Surface energy and band gap for a set of films that contain germanium

The following table summarises the surface energy and band gap obtained so far for 6 films that contain germanium. Every value comes from a calculation with r2SCAN, run in VASP.

| crystal | crystal structure | film | surface energy (J/m²) | band gap (eV) |
|---|---|---|---|---|
| TiGeO4(001) | P2_1/c | 4.9 Å | 1.194 | 2.835 |
| MgGeO2(001) | Pnma | 15.1 Å | 0.523 | 1.815 |
| Tl2CdGeTe4(100) | I-42m | 12.5 Å | 0.180 | 1.082 |
| Ge4SnTe4Se(11-20) | R3m | 4.2 Å | 0.221 | 1.008 |
| BaIrGe(100) | P4/nmm | 4.2 Å | 0.846 | 0.000 |
| TiTa2Si3Ge3(001) | C2 | 6.7 Å | 2.235 | 0.000 |

We see no clear relation between the band gap and the surface energy in this table.